## Table of mean nearest-neighbour distance and Poisson's ratio for crystals of space group R-3 that contain oxygen

The mean nearest-neighbour distance and Poisson's ratio in this table belong to 10 crystals of space group R-3 that contain oxygen and result from calculations with PBEsol in GPAW 26.7.0. Unlike the other columns, the mean atomic mass comes from the chemical formula, not from a calculation.

| crystal | mean nearest-neighbour distance (Å) | mean atomic mass (u) | Poisson's ratio |
|---|---|---|---|
| CaMgGe2O6 | 1.950 | 30.56 | 0.26 |
| ZrCu2WO6 | 1.960 | 49.81 | 0.39 |
| HfZnO3 | 2.038 | 58.37 | 0.38 |
| CaAl2SnO6 | 1.959 | 30.87 | 0.26 |
| GePbB2O6 | 1.550 | 39.74 | 0.31 |
| CaMgSi2O6 | 1.862 | 21.65 | 0.26 |
| SiSn3O8 | 1.907 | 42.68 | 0.29 |
| Y2ScAlO6 | 1.987 | 34.57 | 0.28 |
| AlInB2O6 | 1.515 | 25.94 | 0.28 |
| ScInO3 | 2.067 | 41.55 | 0.32 |

You can see a tendency for the Poisson's ratio to be higher where the mean atomic mass is higher. CaAl2SnO6 does not fit this tendency: its mean atomic mass is higher than that of AlInB2O6 (30.87 u against 25.94 u), yet its Poisson's ratio is lower, 0.26 against 0.28. Split the table into the 3 crystals that contain calcium and the rest. The mean Poisson's ratio is 0.26 in the first group and 0.32 in the second.